# Results for crystals that contain lithium: effective electron mass, volume per atom and formation energy

For 11 crystals that contain lithium, the effective electron mass, volume per atom and formation energy come from calculations with AM05 in SIESTA. The table collects them. Calculations of this kind do not tell us whether each crystal can be made. Some of them exist only on paper.

```
crystal     structure  electron mass (mₑ)  volume per atom (Å³)  formation energy (eV/atom)
Li2BiPO6           R3                 0.5                  10.5                     −1.5822
Li2ZrMoO6          R3                 2.7                  11.4                     −2.4669
NaLiTa2O6          R3                 0.8                  11.4                     −2.6942
Li2GaRhO4       P-3m1                 0.4                  11.4                     −1.4248
Li2ScRhO4       P-3m1                 1.0                  12.1                     −1.9826
Li2BiSbO6          R3                 0.4                  12.4                     −1.3387
KLi2CuO2         I4mm                 0.8                  13.3                     −1.2983
Li8SeS3         Pm-3m                 0.4                  16.3                     −1.2939
Li3SbS4         I-43m                 1.0                  19.8                     −0.7192
NaLiHgTe2       P-4m2                 0.1                  30.1                     −0.5776
LiAl2AgTe4        I-4                 0.2                  30.4                     −0.4585
```

The formation energy and the volume per atom tend to rise together. A higher formation energy usually comes with a larger volume per atom. Li2BiPO6 and Li2ZrMoO6 break the tendency. With −1.5822 eV/atom, Li2BiPO6 has a higher formation energy than Li2ZrMoO6, which has −2.4669 eV/atom. Yet the volume per atom of Li2BiPO6, 10.5 Å³, is smaller than that of Li2ZrMoO6, 11.4 Å³. Li2GaRhO4 and Li2ScRhO4 also break the trend. Li2GaRhO4 has the higher formation energy (−1.4248 eV/atom against −1.9826 eV/atom), but its volume per atom is smaller (11.4 Å³ against 12.1 Å³).